### Crystals with the antifluorite structure: lattice parameter a and elastic constant C11

Below are the lattice parameter a and elastic constant C11 of 8 crystals with the antifluorite structure. Each value comes from a PBEsol calculation carried out in VASP 6.6.1.

```
crystal   a (Å)  C11 (GPa)
V2Ni     5.5124      201.4
Cd2C     5.7938      198.1
Al2Ni    5.6317      197.9
Al2Au    6.0015      154.7
Zn2Au    5.9922       94.6
Ag2Se    6.2937       73.5
In2Si    6.6556       62.5
Zn2Pb    6.5187       37.5
```

Crystals with a larger lattice parameter a tend to have a lower elastic constant C11. Not every pair fits, however. Compared with Al2Ni, Cd2C has the larger lattice parameter a, 5.7938 Å against 5.6317 Å, and still its elastic constant C11 of 198.1 GPa is higher than the 197.9 GPa of Al2Ni. Among these crystals, Zn2Pb has the lowest elastic constant C11, 37.5 GPa, and V2Ni the highest, 201.4 GPa.